### Table of surface energy and mean nearest-neighbour distance for films with (010) faces

For 12 films with (010) faces, I ran EAM calculations in LAMMPS and collected the surface energy and mean nearest-neighbour distance in the table below.

| crystal | crystal structure | film | surface energy (J/m²) | mean nearest-neighbour distance (Å) |
|---|---|---|---|---|
| AgAu2(010) | Immm | 10.2 Å | 1.03 | 2.80 |
| Ag2W3(010) | Fmmm | 8.9 Å | 1.77 | 2.75 |
| TaW(010) | P2/m | 15.9 Å | 2.26 | 2.75 |
| TiW3(010) | Cmmm | 9.0 Å | 2.23 | 2.74 |
| TaW6(010) | Fmmm | 9.0 Å | 2.47 | 2.73 |
| WMo2(010) | Fmmm | 11.1 Å | 2.31 | 2.72 |
| Al7Co(010) | C2/m | 7.1 Å | 1.39 | 2.61 |
| NiCu2(010) | Immm | 14.1 Å | 2.45 | 2.50 |
| Fe3CoNiPd(010) | Cm | 5.4 Å | 1.72 | 2.48 |
| Fe3Co(010) | Cmmm | 8.1 Å | 1.60 | 2.45 |
| FeCo(010) | Cmmm | 16.0 Å | 1.77 | 2.44 |
| Fe4Ni(010) | Fmmm | 4.0 Å | 1.62 | 2.44 |

The surface energy does not follow the mean nearest-neighbour distance in any clear way across these crystals.